Crystals that contain tellurium: net spin moment per atom and Fermi velocity

This entry collects the net spin moment per atom and Fermi velocity of 6 crystals that contain tellurium. The values are results of LDA calculations performed with VASP. Structural relaxation preceded these calculations and was carried out with PBE. The mean atomic mass is not a result of the calculations. It follows directly from the chemical formula.

```
crystal   structure  mean atomic mass (u)  net moment per atom (μB)  mean Fermi velocity (×10⁵ m/s)
MnCrTe2         R3m                 90.53                      2.22                           2.380
MnFeTe2       P-3m1                 91.50                      1.20                           3.010
MnCdTeSe       P3m1                 93.48                      1.18                           3.015
MnZnTeSe       P3m1                 81.72                      1.15                           3.463
RbMnTe2       I-4m2                 98.90                      1.00                           3.602
MnNiTeSe       P3m1                 80.05                      0.82                           3.880
```

The highest Fermi velocity in the table belongs to MnNiTeSe (3.880 ×10⁵ m/s). The lowest is that of MnCrTe2 (2.380 ×10⁵ m/s). The ranking by Fermi velocity is the exact reverse of the ranking by net spin moment per atom. A mean Fermi velocity of 3.453 ×10⁵ m/s is found for the 3 crystals that contain selenium, and one of 2.997 ×10⁵ m/s for all other crystals in the table.